## Calculated values of mean nearest-neighbour distance and density: crystals of space group P3m1

The table lists the mean nearest-neighbour distance and density of 12 crystals of space group P3m1, calculated with PBE+D3(BJ) in Quantum ESPRESSO 7.5. The mean atomic mass is not a calculated result but follows directly from the formula.

| crystal | mean atomic mass (u) | mean nearest-neighbour distance (Å) | density (g/cm³) |
|---|---|---|---|
| LaGaTe3 | 118.29 | 2.85 | 5.710 |
| Bi5SbSe6 | 136.71 | 2.92 | 7.941 |
| Zn6SeS5 | 52.63 | 2.33 | 4.394 |
| BiAsTe | 137.17 | 2.90 | 7.909 |
| Hg6SeS5 | 120.23 | 2.57 | 7.524 |
| B5Sb3N8 | 33.21 | 1.78 | 4.670 |
| Bi2TeSe | 156.13 | 3.02 | 8.323 |
| CuSbPCl | 62.93 | 2.54 | 5.143 |
| GaIn5Se5S | 89.23 | 2.61 | 5.293 |
| Cd6SeS5 | 76.14 | 2.55 | 4.909 |
| BiTeI | 154.49 | 3.12 | 6.921 |
| Al2B4AsN5 | 20.18 | 1.68 | 3.151 |

As a rule, though not always, a larger mean nearest-neighbour distance comes with a higher mean atomic mass. Compare LaGaTe3 and Hg6SeS5: the mean nearest-neighbour distance is larger for LaGaTe3 (2.85 Å as opposed to 2.57 Å), yet the mean atomic mass of LaGaTe3 is lower, at 118.29 u against 120.23 u.